The following table holds calculated values. It gives the ionisation energy and minimum direct gap for 11 single layers. The calculations used LDA in Quantum ESPRESSO. Before these calculations, the structures were relaxed with another method. That method was r2SCAN.

```
crystal	ionisation energy (eV)	minimum direct gap (eV)
CaCl2	8.362	5.808
Zn3CdBr8	7.238	3.240
ZrNCl	6.928	2.060
Hf2Se3S	5.942	0.703
LaTe2I2	5.916	1.249
YTe2I2	5.792	1.160
Al2TeSe	5.736	1.769
SnO	5.704	3.120
ZrTe2I2	5.569	1.011
Sb2AsPSe8	5.521	0.560
B2SbN	4.726	0.172
```

As a rule, a higher ionisation energy goes with a larger minimum direct gap in this table. Hf2Se3S and SnO form an exception. Hf2Se3S has the higher ionisation energy of the two, with 5.942 eV against 5.704 eV. Its minimum direct gap, however, is smaller, with 0.703 eV against 3.120 eV.